Listed here are 17 crystals of space group R-3m that contain phosphorus together with their mean nearest-neighbour distance and formation energy, which were computed with PBEsol using Quantum ESPRESSO.

| crystal | mean nearest-neighbour distance (Å) | formation energy (eV/atom) |
|---|---|---|
| NaP3 | 2.24 | 0.308 |
| In2PN | 2.48 | 0.209 |
| Ga2PN | 2.28 | 0.085 |
| In4AsP3 | 2.73 | -0.040 |
| GaP | 2.29 | -0.280 |
| SrAu4P2 | 2.63 | -0.294 |
| BP | 1.86 | -0.343 |
| K4HgP2 | 2.88 | -0.375 |
| Mg6As3P | 2.61 | -0.447 |
| Mo2P2O | 2.07 | -0.450 |
| YScAl2P4 | 2.57 | -0.920 |
| Zr2PC | 2.42 | -1.168 |
| Hf5P4C | 2.51 | -1.212 |
| Sc2PSe | 2.62 | -1.712 |
| Ca2PCl | 2.85 | -1.718 |
| Ca3P2O8 | 1.72 | -2.974 |
| Sr3P2O8 | 1.76 | -3.008 |

Among the entries, NaP3 has the highest formation energy at 0.308 eV/atom, while Sr3P2O8 has the lowest, at -3.008 eV/atom. Across these entries, the formation energy does not follow the mean nearest-neighbour distance in any recognizable way.